Calculated density, formation energy and mean nearest-neighbour distance are given for 10 crystals of space group Pm that contain tin, using r2SCAN as implemented in VASP 6.6.1. The mean atomic mass is not a calculated result but follows from the formula.

```
crystal	density (g/cm³)	formation energy (eV/atom)	mean nearest-neighbour distance (Å)	mean atomic mass (u)
Hf2SiSnO8	7.83	-3.043	1.9436	52.65
HfW2SnO10	7.62	-2.387	1.8921	58.92
SiGe10Sn	5.14	0.030	2.4499	72.76
Si10GeSn	3.06	0.049	2.3751	39.35
NiAg11Sn3Sb	9.68	0.051	2.8548	107.70
Si5Ge2Sn	3.75	0.074	2.3928	50.55
InCu3Ag2Sn2	8.75	0.102	2.6504	94.83
SiGeSn4P8	3.79	0.189	2.3748	58.81
Ge5Sn2C5	5.78	0.703	1.9560	55.05
Si3Sn2C3	4.37	0.720	1.9334	44.71
```

The highest density in the table belongs to NiAg11Sn3Sb (9.68 g/cm³), the lowest to Si10GeSn (3.06 g/cm³). In general, mean atomic mass and density rise together in this set. For SiGe10Sn and Hf2SiSnO8, the trend is reversed: 72.76 u against 52.65 u in mean atomic mass, but 5.14 g/cm³ against 7.83 g/cm³ in density, so the density of SiGe10Sn is lower. More room per atom explains why SiGe10Sn is less dense than Hf2SiSnO8 although its atoms are heavier. Its volume per atom is 23.5 Å³, compared with 11.2 Å³, and density is mean atomic mass over volume per atom. The 5 crystals that contain germanium have a mean density of 4.30 g/cm³, the others 7.65 g/cm³.